Density, volume per atom and Fermi velocity for a set of crystals that contain zirconium

Using CP2K with LDA, I obtained density, volume per atom and Fermi velocity for 8 crystals that contain zirconium. These are listed in the table.

```
crystal  structure  density (g/cm³)  volume per atom (Å³)  mean Fermi velocity (×10⁵ m/s)
ZrMoH         Amm2             8.21                12.690                            5.29
ZrMoCN        P3m1             7.94                11.151                            3.34
ZrCu        P4/nmm             7.83                16.415                            5.06
ZrSe     NiAs type             7.47                18.926                            4.32
ZrH       P4_2/mmc             6.18                12.383                            3.76
ZrSe2     fluorite             6.13                22.511                            3.60
LaZrBr2        R3m             5.81                27.859                            1.08
ZrSnS2        R-3m             5.37                21.193                            5.65
```

On the whole, a larger volume per atom goes with a lower density in this table. ZrCu and ZrH are an exception. ZrCu has the larger volume per atom (16.415 Å³ against 12.383 Å³). Yet its density is higher, at 7.83 g/cm³ against 6.18 g/cm³. ZrCu has the larger volume per atom but is still denser than ZrH. The reason is the mass: its atoms weigh 77.4 u on average, against 46.1 u for ZrH, and density is mean atomic mass divided by volume per atom. Of all the crystals, LaZrBr2 has the largest volume per atom, at 27.859 Å³, and ZrMoCN has the smallest, at 11.151 Å³. With LDA, volumes usually fall slightly short of measured ones, so the densities here are likely slightly too high.